The table below lists the maximum zone-centre phonon frequency without LO shift, minimum optical phonon frequency and mean nearest-neighbour distance of 14 crystals with the fluorite structure, as calculated with SevenNet-0 in SevenNet.

```
crystal	max. phonon at Γ, no LO shift (cm⁻¹)	min. optical phonon at Γ (cm⁻¹)	mean nearest-neighbour distance (Å)
LaH2	655.6	612.88	2.446
HfO2	584.9	209.71	2.197
CeO2	409.6	226.04	2.366
MgF2	338.3	171.44	2.170
NiSi2	308.1	210.30	2.354
CaF2	294.2	203.46	2.390
SrF2	272.9	194.55	2.540
RuSi2	254.6	161.66	2.463
NiW2	250.2	81.63	2.490
CuIr2	239.4	63.01	2.462
BaF2	233.2	167.87	2.717
CoRh2	229.3	151.32	2.438
NiMo2	203.2	-103.45	2.500
CoMo2	150.3	-64.90	2.482
```

Of all the crystals listed, BaF2 has the largest mean nearest-neighbour distance (2.717 Å) and MgF2 the smallest (2.170 Å). By and large, the mean nearest-neighbour distance falls as the maximum zone-centre phonon frequency without LO shift rises in this table, so that a higher maximum zone-centre phonon frequency without LO shift usually means a smaller mean nearest-neighbour distance. An exception is SrF2: its maximum zone-centre phonon frequency without LO shift is higher than that of CoRh2 (272.9 cm⁻¹ against 229.3 cm⁻¹), yet its mean nearest-neighbour distance is larger (2.540 Å against 2.438 Å). In the series MgF2 2.170 Å, CaF2 2.390 Å, SrF2 2.540 Å, BaF2 2.717 Å, only one element changes, moving down its group, and the mean nearest-neighbour distance rises at each step.

A negative entry in this table of phonon frequencies should be read as an imaginary frequency, and it indicates that the structure is unstable in this form.